Calculated band gaps of crystals of three elements

For 12 crystals of three elements, we collect here the band gaps as calculated with HSEsol using VASP. The crystal structures had been relaxed beforehand with PBEsol. Note on the columns: the mean atomic mass is derived from the formula, not from the calculations.

| crystal | band gap (eV) | mean atomic mass (u) |
|---|---|---|
| Ge2SnTe3 (P-3m1) | 0.259 | 108 |
| Cs4MoS4 (P-43m) | 1.450 | 84 |
| BaSn2S3 (Cmcm) | 0.000 | 78 |
| YTaO4 (P-4m2) | 3.841 | 56 |
| TiSn3S8 (R-3m) | 1.238 | 55 |
| AlInP2 (R3m) | 1.995 | 51 |
| V2CuS4 (spinel) | 0.000 | 42 |
| KCdF3 (cubic perovskite) | 4.941 | 42 |
| AlGaS3 (R3c) | 2.550 | 39 |
| ScGaN2 (P3m1) | 3.431 | 36 |
| NaNbO3 (R3c) | 4.079 | 33 |
| Ti3GeO8 (P3m1) | 5.062 | 29 |

There is a general trend for the band gap to be smaller where the mean atomic mass is higher. Not every crystal follows this pattern. Compare Cs4MoS4 and V2CuS4, whose mean atomic mass values are 84 u and 42 u, respectively. Although the mean atomic mass of Cs4MoS4 is higher, its band gap (1.450 eV) is larger than that of V2CuS4 (0.000 eV). On average, the band gap comes to 4.327 eV for the 3 crystals that contain oxygen and to 1.763 eV for the others. With a mean atomic mass of 56 u for YTaO4 and 55 u for TiSn3S8, the two are almost alike in this respect, but their band gap is quite different: 3.841 eV against 1.238 eV.